## Calculated effective electron mass and band gap of crystals that contain scandium

Here we collect calculated effective electron mass and band gap for 14 crystals that contain scandium. The calculations used PBEsol and were run in Quantum ESPRESSO 7.5. No calculation was needed for the mean atomic mass, since it follows from the formula.

```
crystal               mean atomic mass (u)  electron mass (mₑ)  band gap (eV)
YScAl2N4 (Pmmm)                       30.5                0.22            0.7
LaScHf2O7 (C2/c)                      59.3                0.58            4.1
ScInN2 (Pm)                           46.9                0.38            1.4
MgSc2Se4 (spinel)                     61.4                0.43            1.0
LaScSi2O7 (C2)                        32.0                2.00            4.7
ScAlCu2O4 (P-6m2)                     32.9                0.66            1.9
ScAlAs2 (P3m1)                        55.4                0.70            1.5
ScAlBi2O6 (C2/m)                      58.6                0.22            1.4
Sc2AlIn3N6 (Cm)                       45.4                0.19            1.2
ScIn3Si4O14 (C2)                      33.0                0.41            3.2
Mg2Sc2GaInC4 (I-42m)                  37.1                0.23            0.4
ScAl3N4 (Pm-3m)                       22.7                0.38            2.0
YScGaN3 (Imm2)                        40.9                0.34            0.9
KScAg4O4 (I-4m2)                      58.0                0.29            1.1
```

LaScSi2O7 has the largest band gap in the table (4.7 eV), and Mg2Sc2GaInC4 the smallest (0.4 eV). Crystals with a larger effective electron mass mostly have a larger band gap as well, though this is a tendency and not a strict rule. Compare MgSc2Se4 with ScAlBi2O6. Although MgSc2Se4 has the larger effective electron mass (0.43 mₑ versus 0.22 mₑ), its band gap of 1.0 eV is smaller than the 1.4 eV of ScAlBi2O6.